**Computed density, mean nearest-neighbour distance and transverse speed of sound for a set of crystals that contain gallium**

We calculated the density, mean nearest-neighbour distance and transverse speed of sound of 13 crystals that contain gallium with MACE-MPA-0, using MACE, and the results are collected in the following table.

```
crystal,density (g/cm³),mean nearest-neighbour distance (Å),transverse speed of sound (km/s)
AlGaBN3 (P3m1),4.407,1.74,4.5
AlGa3InAs5 (C2),4.856,2.51,2.4
AlGa3Sb3As (Cm),4.973,2.59,2.3
Sc5Ga2N7 (C2/m),5.002,2.19,4.8
Ga3InSbAs2P (Pmm2),5.039,2.48,2.4
AlGa3InSb5 (Imm2),5.144,2.71,2.1
YSc2Ga2N5 (R3m),5.691,2.22,3.8
YGaIn2N4 (Pm),5.957,2.09,2.5
AlGa4In3O12 (R3),6.378,1.97,3.4
GaBi2SbTe6 (Cm),6.735,2.91,1.0
MnGaCo2 (Heusler),8.504,2.49,3.3
Nb6GaPb (Pm-3),9.389,2.67,2.6
Ta12GaGe3 (Fm-3),15.350,2.62,2.3
```

In general, a higher transverse speed of sound is accompanied by a smaller mean nearest-neighbour distance. One departure from the trend involves Nb6GaPb and AlGa3InAs5: Nb6GaPb has the higher transverse speed of sound of the two (2.6 km/s versus 2.4 km/s) but the larger mean nearest-neighbour distance (2.67 Å versus 2.51 Å). Another departure concerns Sc5Ga2N7, whose transverse speed of sound of 4.8 km/s exceeds the 3.4 km/s of AlGa4In3O12, while its mean nearest-neighbour distance of 2.19 Å is larger than the 1.97 Å obtained for AlGa4In3O12.